**The minimum optical phonon frequency, mean nearest-neighbour distance and maximum zone-centre phonon frequency without LO shift of some crystals that contain palladium**

This table covers 16 crystals that contain palladium. For each one it gives the minimum optical phonon frequency, mean nearest-neighbour distance and maximum zone-centre phonon frequency without LO shift. We calculated these with PET-MAD-S 1.6, using UPET 0.3.1.

```
crystal,structure,min. optical phonon at Γ (cm⁻¹),mean nearest-neighbour distance (Å),"max. phonon at Γ, no LO shift (cm⁻¹)"
YPdGe,half-Heusler,130,2.7687,178.9
TiGaAgPd,F-43m,132,2.7251,224.9
CdPd2Pt,C2/m,82,2.7801,205.8
Hf2ZnPd,Heusler,54,2.8484,157.7
CuAuPd2Sn2,P-3m1,29,2.7318,165.4
PdIrGe,P4/nmm,51,2.4005,297.2
PdPtSi,half-Heusler,171,2.4615,312.2
ZnPd,P4/mmm,178,2.6326,199.5
TiZn2AuPd4,R-3m,60,2.6120,221.0
AlCuAgPd,F-43m,133,2.6464,249.7
Pd2Pt2Si3Ge,Pm,59,2.4407,378.7
TiPd,Pmma,86,2.7292,245.4
Li2GaPd,F-43m,151,2.6170,421.0
Pd2PbAs2,P4/nmm,-41,2.6727,196.0
Rb4PdPtC4,P-3m1,39,2.1559,1810.2
VPdGe,P4/nmm,88,2.5556,301.9
```

The mean nearest-neighbour distance and the maximum zone-centre phonon frequency without LO shift tend to move in opposite directions. A crystal with a larger mean nearest-neighbour distance usually has a lower maximum zone-centre phonon frequency without LO shift. TiPd does not fit the trend when compared with ZnPd. It has the larger mean nearest-neighbour distance of the two (2.7292 Å and 2.6326 Å). However, its maximum zone-centre phonon frequency without LO shift is higher (245.4 cm⁻¹ and 199.5 cm⁻¹). The mean nearest-neighbour distance is largest for Hf2ZnPd, at 2.8484 Å. It is smallest for Rb4PdPtC4, at 2.1559 Å.

We write imaginary phonon frequencies as negative numbers in the table. Such a frequency means that the structure is not stable in this form.